Net spin moment per atom outside the frozen 4f shells, lattice parameter a and lattice parameter b of crystals of space group Pbcm that contain silicon

Listed are 6 crystals of space group Pbcm that contain silicon. For each, net spin moment per atom outside the frozen 4f shells, lattice parameter a and lattice parameter b were calculated with PBE, using VASP. Whether each crystal can be synthesised is not determined by calculations of this kind, and some of them are hypothetical.

```
crystal     net moment per atom, without frozen 4f (μB)  a (Å)  b (Å)
Sm3Mn2SiGe                                        0.660   5.82  7.788
HoCrFeSi2                                         0.600   7.82  7.316
Tb3Fe2SiGe                                        0.241   5.58  7.809
Dy3Co2Si2                                         0.000   5.52  7.604
Er3Co2Si2                                         0.000   5.49  7.544
Dy3Ni2Si2                                         0.000   5.50  7.718
```

A larger lattice parameter a mostly goes with a larger net spin moment per atom outside the frozen 4f shells. The tendency does not hold for HoCrFeSi2 compared with Sm3Mn2SiGe. Although HoCrFeSi2 has the larger lattice parameter a (7.82 Å, against 5.82 Å for Sm3Mn2SiGe), its net spin moment per atom outside the frozen 4f shells of 0.600 μB is smaller than the 0.660 μB of Sm3Mn2SiGe.